**Table of formation energy and mean nearest-neighbour distance for crystals that contain nickel**

The table below lists the formation energy and mean nearest-neighbour distance of 19 crystals that contain nickel, all calculated with GAM in VASP.

| crystal | structure | formation energy (eV/atom) | mean nearest-neighbour distance (Å) |
|---|---|---|---|
| Lu2NiO4 | I4/mmm | −2.01 | 2.0323 |
| NbAl3Ni2 | P4/mmm | −0.56 | 2.5510 |
| Al2NiRh | Heusler | −0.81 | 2.5610 |
| Zr6Ga2Ni | P-62m | −0.43 | 2.8093 |
| Y2NiO4 | I4/mmm | −2.11 | 2.0407 |
| NiSi2 | fluorite | −0.51 | 2.3061 |
| Zr6In2Ni | P-62m | −0.22 | 2.8815 |
| Al2NiAg | Heusler | −0.19 | 2.6503 |
| InNi6Sn | P-6m2 | −0.24 | 2.5827 |
| Zr6NiGe2 | P-62m | −0.51 | 2.7830 |
| TiAl3Ni2 | P4/mmm | −0.59 | 2.5470 |
| La2NiO4 | I4/mmm | −2.25 | 2.1555 |
| TaAl3Ni2 | P4/mmm | −0.53 | 2.5522 |
| Al2CoNi | Heusler | −0.56 | 2.4892 |
| Al3Ni2Pt | P4/mmm | −0.71 | 2.5340 |
| Sr2NiCuP2 | P-6m2 | −0.44 | 2.6112 |
| Sr2NiCuSb2 | P-6m2 | −0.32 | 2.8900 |
| Al8NiAg7 | Pm-3m | 0.09 | 2.7063 |
| NiPt2Sn | P4/mmm | −0.48 | 2.8005 |

- The formation energy ranges from −2.25 eV/atom for La2NiO4 up to 0.09 eV/atom for Al8NiAg7.
- A larger mean nearest-neighbour distance tends to go with a higher formation energy, although not in every case.
- Comparing Al2NiRh and NiSi2 shows an exception. The mean nearest-neighbour distance is larger for Al2NiRh (2.5610 Å) than for NiSi2 (2.3061 Å). The formation energy, however, is lower for Al2NiRh (−0.81 eV/atom) than for NiSi2 (−0.51 eV/atom).
- The 3 crystals that contain oxygen have a mean formation energy of −2.12 eV/atom, compared with −0.44 eV/atom for the rest.